Oxygen vacancies and their calculated outward shift of the neighbours and maximum shift of a host atom

These 10 oxygen vacancies are listed with their outward shift of the neighbours and maximum shift of a host atom, which we calculated with SevenNet-0 in SevenNet 0.13.0.

| crystal | crystal structure | defect | mean outward shift of neighbours (Å) | max. shift of a host atom (Å) |
|---|---|---|---|---|
| TaAlPb2O6 | P4/mmm | O vacancy (next to 2 Al), cell of 29 atoms | 0.3 | 0.31 |
| AlFeBi2O6 | R3 | O vacancy (3-fold site), cell of 29 atoms | 0.1 | 0.56 |
| La2O3 | P-3m1 | O vacancy (6-fold site), cell of 29 atoms | 0.1 | 0.12 |
| Ta2O5 | Cmmm | O vacancy (site 1 of 3), −1% biaxial strain in the (001) plane, cell of 27 atoms | 0.1 | 0.31 |
| BaCaTi2O6 | Amm2 | O vacancy (3-fold site), cell of 29 atoms | 0.0 | 0.31 |
| Zr2HfTiO8 | P-42m | O vacancy (4-fold site), cell of 23 atoms | 0.0 | 0.19 |
| ZrHf2MoO8 | Amm2 | O vacancy (site 2 of 6), cell of 23 atoms | -0.1 | 0.77 |
| MgZnO2 | Cm | O vacancy (site 5 of 8), cell of 31 atoms | -0.1 | 0.24 |
| MgZn5O6 | Cm | O vacancy (site 3 of 6), cell of 35 atoms | -0.2 | 0.28 |
| SiO2 | Pna2_1 | O vacancy (site 1 of 2), cell of 23 atoms | -0.3 | 0.71 |

Plot outward shift of the neighbours against maximum shift of a host atom for this set and you get a scatter without an obvious trend.